# Band gap, lattice parameter c and minimum optical phonon frequency of crystals of space group C2/m that contain oxygen

Tabulated are calculated band gap, lattice parameter c and minimum optical phonon frequency (PBEsol, the unnamed code) for 7 crystals of space group C2/m that contain oxygen.

\begin{tabular}{lrrr}
\hline
crystal & band gap (eV) & c (Å) & min. optical phonon at Γ (cm⁻¹) \\
\hline
Al2O3 & 4.5 & 5.634 & 186.03 \\
Y2ScAlO6 & 4.2 & 5.376 & 34.49 \\
La2ScAlO6 & 4.0 & 5.554 & 83.88 \\
Lu2ScAlO6 & 3.8 & 5.299 & -69.02 \\
Ga2O3 & 2.2 & 5.810 & 106.05 \\
ScAlGa2O6 & 1.8 & 4.869 & -95.20 \\
In2O3 & 0.9 & 6.856 & 43.88 \\
\hline
\end{tabular}

Among these crystals, Al2O3 shows the highest minimum optical phonon frequency and ScAlGa2O6 the lowest, with 186.03 cm⁻¹ and -95.20 cm⁻¹. Lattice parameter c and minimum optical phonon frequency tend to increase together across the table. In2O3 and Al2O3 run against this trend. The lattice parameter c of In2O3 is larger (6.856 Å against 5.634 Å), but its minimum optical phonon frequency is lower (43.88 cm⁻¹ against 186.03 cm⁻¹). The 4 crystals that contain scandium have a mean minimum optical phonon frequency of -11.46 cm⁻¹, against 111.99 cm⁻¹ for the rest. Along Al2O3 186.03 cm⁻¹, Ga2O3 106.05 cm⁻¹, In2O3 43.88 cm⁻¹, each step down the group reduces the minimum optical phonon frequency. Where the phonon table shows a negative frequency, the mode is imaginary and the structure is unstable in this form. Such calculations do not show whether all of these crystals can be made, and some exist only on paper.